Below are formation energy, density and mean nearest-neighbour distance of 6 crystals of space group Pmma. None of the values is measured. They were computed in VASP with AM05. Unlike the other columns, the mean atomic mass is taken from the formula.

| crystal | formation energy (eV/atom) | density (g/cm³) | mean nearest-neighbour distance (Å) | mean atomic mass (u) |
|---|---|---|---|---|
| IrW | -0.3140 | 21.461 | 2.70 | 188 |
| RhIrW2 | -0.2477 | 19.102 | 2.69 | 166 |
| RhW | -0.1786 | 16.717 | 2.68 | 143 |
| AgHgSI | -0.2183 | 6.720 | 2.56 | 117 |
| AgHgSCl | -0.3044 | 6.093 | 2.47 | 94 |
| TiPd | -0.5538 | 8.510 | 2.70 | 77 |

The trend is positive. A larger mean nearest-neighbour distance usually comes with a higher density. TiPd and RhIrW2 form an exception. TiPd has a larger mean nearest-neighbour distance (2.70 Å against 2.69 Å). Its density is lower all the same (8.510 g/cm³ against 19.102 g/cm³).